# Comparing point defects in crystals that contain sulfur by distance to the site's neighbours and maximum gap near the Fermi level

This page gives calculated distance to the site's neighbours and maximum gap near the Fermi level for 12 point defects in crystals that contain sulfur. The calculations were done in the unnamed code at the r2SCAN level.

| crystal | crystal structure | defect | mean distance to neighbours (Å) | max. gap near the Fermi level (eV) |
|---|---|---|---|---|
| Pb3TeS2 | P-3m1 | Cl-doped, cell of 24 atoms | 3.23 | 0.294 |
| In5AgSe4S4 | P-42m | N-doped, cell of 28 atoms | 2.13 | 0.374 |
| Cu2ZnSnS4 | I-4 | O-doped, cell of 32 atoms | 2.30 | 0.409 |
| In2Ag2Se3S | C2 | Zn-doped, cell of 32 atoms | 2.43 | 0.595 |
| Pb6Te2Se3S | C2/m | 16.7% Cl | 3.22 | 0.726 |
| PbSb2S3O3 | Cm | Ge-doped, cell of 27 atoms | 1.85 | 0.834 |
| Cd8Se3S5 | P3m1 | 4.17% Al | 2.42 | 0.904 |
| ZnCdHgS3 | Cm | Cl-doped, cell of 36 atoms | 2.79 | 1.051 |
| ZnS | P6_3mc | Re-doped, cell of 32 atoms | 2.30 | 1.314 |
| MoS2 | – | P-doped, sheet, cell of 36 atoms | 2.40 | 1.474 |
| CdAg2SiS4 | Pmn2_1 | Zn-doped, cell of 32 atoms | 2.37 | 1.593 |
| Rb2MnS2 | Ibam | Cu-doped, cell of 30 atoms | 2.38 | 1.854 |

Cl-doped Pb3TeS2 comes out with the largest distance to the site's neighbours, at 3.23 Å, while Ge-doped PbSb2S3O3 has the smallest distance to the site's neighbours, at 1.85 Å. For these crystals, knowing the maximum gap near the Fermi level tells you little about the distance to the site's neighbours. Averaged over the 3 crystals that contain lead, the distance to the site's neighbours is 2.77 Å. For the rest it is 2.39 Å.